Crystals that contain platinum: degree of spin polarisation near the Fermi level, Fermi velocity and volume per atom

For this report I calculated the degree of spin polarisation near the Fermi level, Fermi velocity and volume per atom of 7 crystals that contain platinum, using optB88-vdW in SIESTA, and the results are gathered in the table below.

| crystal | structure | degree of spin polarisation (%) | mean Fermi velocity (×10⁵ m/s) | volume per atom (Å³) |
|---|---|---|---|---|
| CoNiPt2 | Cm | 61.31 | 2.7 | 13.50 |
| AlFePtRh | Pmmm | 73.81 | 2.8 | 14.20 |
| FePt3 | Cu3Au type | 44.00 | 2.9 | 15.07 |
| CoPt3 | Cu3Au type | 47.14 | 2.9 | 14.74 |
| FeCoNiPt | Pmmm | 49.79 | 3.6 | 12.44 |
| MnPt3 | Cu3Au type | 18.22 | 3.9 | 15.24 |
| FePt | P4/mmm | 44.13 | 5.0 | 14.10 |

There is a general tendency for the Fermi velocity to be lower where the degree of spin polarisation near the Fermi level is higher. One exception concerns FeCoNiPt and FePt3. The degree of spin polarisation near the Fermi level is higher for FeCoNiPt (49.79 %) than for FePt3 (44.00 %), while the Fermi velocity of FeCoNiPt, at 3.6 ×10⁵ m/s, is higher than that of FePt3, at 2.9 ×10⁵ m/s.